Computed mean nearest-neighbour distance and formation energy for a set of crystals that contain gallium

The table below lists the mean nearest-neighbour distance and formation energy of 6 crystals that contain gallium, all calculated with r2SCAN in GPAW.

| crystal | structure | mean nearest-neighbour distance (Å) | formation energy (eV/atom) |
|---|---|---|---|
| GaSe | zinc blende | 2.64 | -0.219 |
| Lu2Ga8Co | P4/mmm | 2.70 | -0.477 |
| Ga2InSbAs2 | Imm2 | 2.52 | -0.333 |
| Al3GaSb4 | Amm2 | 2.66 | -0.269 |
| GaBC | P-6m2 | 1.96 | 0.260 |
| SrGa2Te4 | Cccm | 2.75 | -0.900 |

Of all the crystals listed, GaBC has the highest formation energy (0.260 eV/atom) and SrGa2Te4 the lowest formation energy (-0.900 eV/atom). A higher formation energy generally goes with a smaller mean nearest-neighbour distance here, although individual crystals may not follow it. The rule does not hold for every pair. GaSe has a higher formation energy than Ga2InSbAs2 (-0.219 eV/atom against -0.333 eV/atom), yet a larger mean nearest-neighbour distance (2.64 Å against 2.52 Å).